# Results for crystals that contain sodium: band gap on the k-point mesh and net spin moment per atom

The band gap on the k-point mesh and net spin moment per atom given here for 13 crystals that contain sodium were obtained by calculation, with r2SCAN as the method and VASP as the code. Structural relaxation was carried out earlier with PBE+U, and the relaxed structures served as input for these calculations. Gaps under 0.1 eV are given as zero.

\begin{tabular}{lrrr}
\hline
crystal & structure & gap on the k-point mesh (eV) & net moment per atom (μB) \\
\hline
Na4CoCuF8 & I4/mcm & 0.1 & 0.000 \\
Na3NiAg2O4 & Pmn2\_1 & 0.8 & 0.000 \\
NaMnHg2F7 & Imma & 0.5 & 0.000 \\
NaFePtO3 & Fddd & 0.0 & 0.001 \\
NaMgVO4 & Cmcm & 3.7 & 0.003 \\
NaFe2Ge3O9 & P-1 & 0.0 & 0.054 \\
NaVAg2F6 & P2\_1/c & 1.0 & 0.200 \\
Na5NiF8 & C2/m & 0.0 & 0.214 \\
NaFeMo2O8 & C2/c & 1.8 & 0.417 \\
NaCrFeF6 & P1 & 0.6 & 0.481 \\
NaLaCo2F8 & I422 & 1.6 & 0.500 \\
K2Na6Mn5O10 & Cm & 0.1 & 0.739 \\
NaV4Cr3O12 & P1 & 0.0 & 0.750 \\
\hline
\end{tabular}

Sorting the table by band gap on the k-point mesh does not bring the net spin moment per atom into any recognisable order. It should be kept in mind that these results do not show whether the crystals can all be made, as some are purely theoretical.